For 17 crystals that contain sulfur, the Debye temperature, maximum zone-centre phonon frequency without LO shift and minimum optical phonon frequency were calculated with Stillinger-Weber in LAMMPS and are given in the table.

| crystal | structure | elastic Debye temperature (K) | max. phonon at Γ, no LO shift (cm⁻¹) | min. optical phonon at Γ (cm⁻¹) |
|---|---|---|---|---|
| Zn4TeSe2S | P-42m | 296.1 | 411.6 | 105.03 |
| ZnCd3SeS3 | Pm | 320.9 | 427.2 | 88.72 |
| CdZnS2 | Pmc2_1 | 316.4 | 452.9 | 84.39 |
| ZnCdHgS3 | Imm2 | 260.6 | 442.2 | 66.54 |
| Hg4Se3S | P-43m | 173.9 | 328.2 | 64.20 |
| Zn4Cd2Te3S3 | Cm | 272.1 | 425.6 | 61.25 |
| Zn3Cd5S8 | Cm | 318.8 | 439.1 | 60.88 |
| Zn5HgSe2S4 | Cm | 293.4 | 449.3 | 58.10 |
| Cd6Te3SeS2 | Cm | 231.1 | 353.9 | 57.27 |
| Zn3Te2S | P3m1 | 279.9 | 409.2 | 55.40 |
| Hg6Se5S | R3 | 171.3 | 328.3 | 46.74 |
| Hg4Se3S | Pm | 174.1 | 331.9 | 46.55 |
| Zn5Hg3S8 | Pm | 269.1 | 459.8 | 45.47 |
| Cd6Te5S | P-4m2 | 203.6 | 352.1 | 35.80 |
| ZnCd4Te3S2 | R3m | 227.8 | 352.8 | 34.13 |
| Cd7HgTe2S6 | P3m1 | 261.5 | 368.3 | 26.27 |
| Hg6Te2Se3S | P3m1 | 155.2 | 326.1 | 20.61 |

Crystals with a higher Debye temperature mostly have a higher maximum zone-centre phonon frequency without LO shift as well. ZnCd3SeS3 and Zn5Hg3S8 do not fit. The Debye temperature is higher for ZnCd3SeS3 (320.9 K against 269.1 K), while the maximum zone-centre phonon frequency without LO shift of ZnCd3SeS3 is lower (427.2 cm⁻¹ against 459.8 cm⁻¹). Mean Debye temperature: 285.5 K for the 10 crystals that contain zinc, 195.8 K for the rest. Debye temperature ranges from 155.2 K for Hg6Te2Se3S to 320.9 K for ZnCd3SeS3.